### Calculated density and maximum zone-centre phonon frequency without LO shift of crystals that contain tellurium

Values of density and maximum zone-centre phonon frequency without LO shift are given for 11 crystals that contain tellurium. All were obtained from PBEsol calculations performed with VASP.

\begin{tabular}{lrrr}
\hline
crystal & structure & density (g/cm³) & max. phonon at Γ, no LO shift (cm⁻¹) \\
\hline
HgTe & zinc blende & 7.874 & 109 \\
MgSnTeS & P4/mmm & 5.034 & 212 \\
TlCuTe2 & P-4m2 & 7.069 & 173 \\
GaCuHg2Te4 & I-4 & 7.132 & 203 \\
CaScBiTe2Se2 & P2/m & 5.745 & 226 \\
TaCu3Te4 & P-43m & 7.257 & 225 \\
Be4Te3Se & P-4m2 & 4.978 & 556 \\
Ca4Te3Se & P-4m2 & 3.636 & 232 \\
Mg2ZnCdTe4 & Pm & 4.753 & 274 \\
Cd3Te2Se & Imm2 & 5.786 & 181 \\
Tl2Te5 & I4/m & 7.386 & 151 \\
\hline
\end{tabular}

The highest and lowest values of the density are those of HgTe (7.874 g/cm³) and Ca4Te3Se (3.636 g/cm³). The density tends to fall as the maximum zone-centre phonon frequency without LO shift rises across the table. Contrary to this tendency, the density of TaCu3Te4 (7.257 g/cm³) is higher than that of Cd3Te2Se (5.786 g/cm³), even though the maximum zone-centre phonon frequency without LO shift of TaCu3Te4 (225 cm⁻¹) is higher than that of Cd3Te2Se (181 cm⁻¹).